## Crystals that contain oxygen: Poisson's ratio, transverse speed of sound and band gap

The table below lists the Poisson's ratio, transverse speed of sound and band gap of 15 crystals that contain oxygen, all calculated with r2SCAN in the unnamed code.

```
crystal,structure,Poisson's ratio,transverse speed of sound (km/s),band gap (eV)
CO2,I-42d,0.166,6.526,8.6
CO2,P4_12_12,0.117,6.769,7.5
BaCaW2O8,I-4,0.322,2.143,4.8
KLaHfO4,P4/nmm,0.301,2.655,3.9
LuNbSi2O8,I-4m2,0.294,4.273,3.2
SiGe3O8,P2/m,0.244,5.316,3.2
HfCdO3,R3c,0.313,3.015,3.1
AsNO,I2_12_12_1,0.228,2.783,2.9
ZnTe2O5,Pbcn,0.303,2.377,2.7
Mg2TaSb3O12,Cmm2,0.265,4.036,2.7
ZnO,wurtzite,0.372,2.708,1.2
Ba2AlRuO6,Fm-3m,0.254,3.911,0.6
BaTaO3,cubic perovskite,0.285,3.325,0.0
Gd4BiSbO4,P4/mmm,0.296,2.049,0.0
TiVO4,Pmn2_1,0.250,3.410,0.0
```

Among these crystals, CO2 (P4_12_12) has the lowest Poisson's ratio, 0.117, while ZnO has the highest Poisson's ratio, 0.372. The transverse speed of sound and the Poisson's ratio broadly run against each other here. Where the transverse speed of sound is higher, the Poisson's ratio is mostly lower. An example that breaks the trend is LuNbSi2O8, which has a higher transverse speed of sound than AsNO (4.273 km/s and 2.783 km/s) but a Poisson's ratio that is higher (0.294 and 0.228). Likewise, ZnO has a higher transverse speed of sound than Gd4BiSbO4 (2.708 km/s and 2.049 km/s), whereas its Poisson's ratio, 0.372, is higher than the 0.296 of Gd4BiSbO4.